In this round I calculated mean nearest-neighbour distance and formation energy for 11 crystals of space group Cm using VASP 6.6.1 with rev-vdW-DF2, and I list the values here. The mean atomic mass column is taken from the formulas and not from any of the runs. Some of these crystals exist only on paper, and calculations of this kind cannot show whether each of them can be made.

| crystal | mean nearest-neighbour distance (Å) | mean atomic mass (u) | formation energy (eV/atom) |
|---|---|---|---|
| Ge2Bi3SbTe8 | 3.0111 | 136.8 | -0.15 |
| ZnGe2SnO4 | 1.9605 | 49.2 | -1.25 |
| Ga3In5S8 | 2.4266 | 65.0 | -0.64 |
| Sn4Sb3AsTe8S2 | 2.9785 | 111.1 | -0.24 |
| AlIn7Te8 | 2.7960 | 115.7 | -0.29 |
| GePb3O4 | 2.1252 | 94.8 | -1.21 |
| GaInTe2 | 2.7201 | 109.9 | -0.25 |
| TiMoSnS6 | 2.4433 | 50.5 | -0.86 |
| GaBi2SbTe6 | 2.9605 | 137.5 | -0.17 |
| CrFeCl4 | 2.4174 | 41.6 | -0.92 |
| AlIn7S8 | 2.4914 | 68.0 | -0.65 |

As far as I can see, the formation energy tends to follow the mean nearest-neighbour distance: where the mean nearest-neighbour distance is larger, the formation energy is usually higher too. The trend does not hold for Sn4Sb3AsTe8S2 and GaBi2SbTe6. Although the mean nearest-neighbour distance of Sn4Sb3AsTe8S2 is larger (2.9785 Å compared with 2.9605 Å), its formation energy of -0.24 eV/atom is lower than the -0.17 eV/atom of GaBi2SbTe6.